Calculated band gaps for crystals of space group P4_12_12

The table lists the band gaps of 8 crystals of space group P4_12_12, calculated with LDA in GPAW. The geometries entering these calculations had been relaxed with PBEsol. The mean atomic mass is not a calculated result but follows directly from the chemical formula.

```
crystal  band gap (eV)  mean atomic mass (u)
LiAlO2            4.63                 16.48
LiGaO2            3.26                 27.17
TiO2              3.13                 26.62
SnF2              3.07                 52.24
TeO2              2.80                 53.20
LiInO2            1.68                 38.44
NaFeO2            1.21                 27.71
NaFeSe2           0.00                 59.19
```

- LiAlO2 has the largest band gap in the table, and NaFeSe2 has the smallest band gap.
- The band gap mostly decreases as the mean atomic mass increases.
- The trend does not hold for SnF2 and NaFeO2. Although the mean atomic mass of SnF2 is higher (52.24 u compared with 27.71 u), its band gap is larger, at 3.07 eV against 1.21 eV.